# Longitudinal speed of sound, elastic constant C13 and density of states near the Fermi level for crystals of space group P-3m1

Below are longitudinal speed of sound, elastic constant C13 and density of states near the Fermi level for 6 crystals of space group P-3m1. The values were computed with LDA, using VASP.

| crystal | longitudinal speed of sound (km/s) | C13 (GPa) | DOS within 0.2 eV of the Fermi level (states/eV per atom) |
|---|---|---|---|
| LiAuSn2 | 2.8 | 21.48 | 0.349 |
| CoAgSb2 | 4.3 | 81.15 | 0.644 |
| Be2CuAs2 | 5.2 | 73.29 | 0.276 |
| HfTi2CN2 | 7.9 | 183.73 | 0.324 |
| CrWMo2N4 | 8.2 | 242.05 | 0.470 |
| Sc2VN3 | 10.2 | 150.08 | 0.268 |

Longitudinal speed of sound: maximum 10.2 km/s (Sc2VN3), minimum 2.8 km/s (LiAuSn2). In most cases, the higher the longitudinal speed of sound, the higher the elastic constant C13. Compare Be2CuAs2 and CoAgSb2: longitudinal speed of sound 5.2 km/s against 4.3 km/s, elastic constant C13 73.29 GPa against 81.15 GPa. Here the higher longitudinal speed of sound comes with an elastic constant C13 that is lower. Mean longitudinal speed of sound: 8.8 km/s for the 3 crystals that contain nitrogen, 4.1 km/s for the rest.